**Volume per atom and effective hole mass for a set of crystals that contain oxygen**

The volume per atom and effective hole mass of 9 crystals that contain oxygen were obtained from PBE+D3(BJ) calculations run in VASP, and the results are tabulated here.

```json
[
  {"crystal": "LuBiS2O", "structure": "P4/nmm", "volume per atom (Å³)": 20.69, "hole mass (mₑ)": 0.2},
  {"crystal": "BaZrI2O2", "structure": "P4mm", "volume per atom (Å³)": 24.56, "hole mass (mₑ)": 0.7},
  {"crystal": "CdPb3O4", "structure": "P4mm", "volume per atom (Å³)": 19.02, "hole mass (mₑ)": 0.9},
  {"crystal": "Li2Bi2SO3", "structure": "Imm2", "volume per atom (Å³)": 18.68, "hole mass (mₑ)": 0.9},
  {"crystal": "LiS2ClO2", "structure": "Imm2", "volume per atom (Å³)": 20.70, "hole mass (mₑ)": 1.5},
  {"crystal": "HfZnAl2O6", "structure": "P-3m1", "volume per atom (Å³)": 11.26, "hole mass (mₑ)": 1.7},
  {"crystal": "MgZnSnO4", "structure": "Pmc2_1", "volume per atom (Å³)": 11.57, "hole mass (mₑ)": 1.9},
  {"crystal": "TiSb2H2O6", "structure": "P-3m1", "volume per atom (Å³)": 14.56, "hole mass (mₑ)": 2.4},
  {"crystal": "H2O", "structure": "I4_1/amd", "volume per atom (Å³)": 6.23, "hole mass (mₑ)": 3.5}
]
```

Crystals with a larger volume per atom mostly had a smaller effective hole mass. One counterexample was TiSb2H2O6, whose volume per atom of 14.56 Å³ was larger than that of HfZnAl2O6, at 11.26 Å³. Its effective hole mass, 2.4 mₑ, was nevertheless larger than the 1.7 mₑ found for HfZnAl2O6. No crystal in the table had a volume per atom above that of BaZrI2O2, which was 24.56 Å³, or below that of H2O, which was 6.23 Å³. Averaged over the 3 crystals that contain sulfur, the volume per atom was 20.02 Å³. For the rest it was 14.53 Å³.